# Volume per atom and band gap of crystals of space group Fdd2

Below are volume per atom and band gap for 8 crystals of space group Fdd2. These are calculated values, obtained with PBE in SIESTA.

| crystal | volume per atom (Å³) | band gap (eV) |
|---|---|---|
| TiAlAs | 16.146 | 0.00 |
| ZrHfN2 | 12.014 | 0.00 |
| Nb4AsP3 | 16.524 | 0.00 |
| Ba3P4 | 30.769 | 0.50 |
| Au2O3 | 13.859 | 0.68 |
| Ca3P4 | 22.696 | 0.81 |
| Sr3P4 | 26.569 | 0.85 |
| Al2O3 | 8.626 | 4.18 |

Ba3P4 has the largest volume per atom in the table, at 30.769 Å³. Al2O3 has the smallest, at 8.626 Å³. We find no clear trend of the volume per atom with the band gap in this set. Splitting the table, the 4 crystals that contain phosphorus average 24.139 Å³ in volume per atom. The others average 12.661 Å³.